### Overview of work function and density of states near the Fermi level in films with (110) faces that contain carbon

Below are the work function and density of states near the Fermi level of 10 films with (110) faces that contain carbon. All values come from r2SCAN calculations run in VASP. Geometries come from a prior relaxation with PBE.

| crystal | crystal structure | film | work function (eV) | DOS within 0.2 eV of the Fermi level (states/eV per atom) |
|---|---|---|---|---|
| ZrTiC2(110) | P4/mmm | 9.1 Å | 4.05 | 0.13 |
| Hf2CN(110) | P4/mmm | 6.9 Å | 2.77 | 0.22 |
| TaVC2(110) | P4/mmm | 8.7 Å | 3.83 | 0.53 |
| LaC2(110) | I4/mmm | 11.2 Å | 2.27 | 0.36 |
| TiTaC2(110) | P4/mmm | 6.6 Å | 3.66 | 0.29 |
| Hf6C5(110) | C2/m | 14.1 Å | 2.93 | 0.34 |
| V2CN(110) | P4/mmm | 4.1 Å | 3.68 | 0.98 |
| Hf5CN4(110) | I4/m | 10.2 Å | 2.60 | 0.31 |
| HfTi2CN2(110) | I4/mmm | 6.6 Å | 2.95 | 0.27 |
| ZrTaC2(110) | P4/mmm | 6.9 Å | 3.26 | 0.27 |

Sorting by work function does not produce any recognizable order in the density of states near the Fermi level.